**Calculated values for point defects in crystals that contain oxygen, maximum shift of a host atom and defect formation energy**

The following table gives calculated maximum shift of a host atom and defect formation energy for 10 point defects in crystals that contain oxygen. The calculations used PBEsol and were carried out in VASP 6.6.1.

| crystal | crystal structure | defect | max. shift of a host atom (Å) | defect formation energy (eV) |
|---|---|---|---|---|
| WO3 | P-42_1m | W vacancy, cell of 31 atoms | 2.320 | 12.7 |
| MgGaInO4 | R3m | Mg interstitial, cell of 29 atoms | 0.922 | 2.3 |
| LiCu3O2 | R-3m | O interstitial, cell of 25 atoms | 0.610 | -0.2 |
| Li2NbBiO6 | R3 | Bi vacancy, cell of 39 atoms | 0.558 | 8.6 |
| Mg3Zn3Se5O | R3 | Zn vacancy (site 2 of 3), cell of 23 atoms | 0.444 | 3.2 |
| MgZn4O5 | Imm2 | Zn vacancy (site 1 of 2), cell of 29 atoms | 0.248 | 5.7 |
| ZnCdO2 | P3m1 | Cd-on-Zn antisite (site 2 of 2), cell of 32 atoms | 0.174 | 0.9 |
| Mg2ZnO3 | C2/m | Mg vacancy (site 1 of 2), cell of 23 atoms | 0.132 | 7.9 |
| Si2GeSnO8 | Pm | Ge-on-Si antisite (site 2 of 2), cell of 48 atoms | 0.089 | 2.8 |
| Be4TeO7 | F-43m | O vacancy (4-fold site), cell of 47 atoms | 0.041 | 7.2 |

The defect formation energy spans a range from -0.2 eV for the O interstitial in LiCu3O2 up to 12.7 eV for the W vacancy in WO3. The defect formation energy and the maximum shift of a host atom of these crystals do not follow each other in any clear way. All defects here are neutral. Their energies refer to atoms exchanged with the pure elements.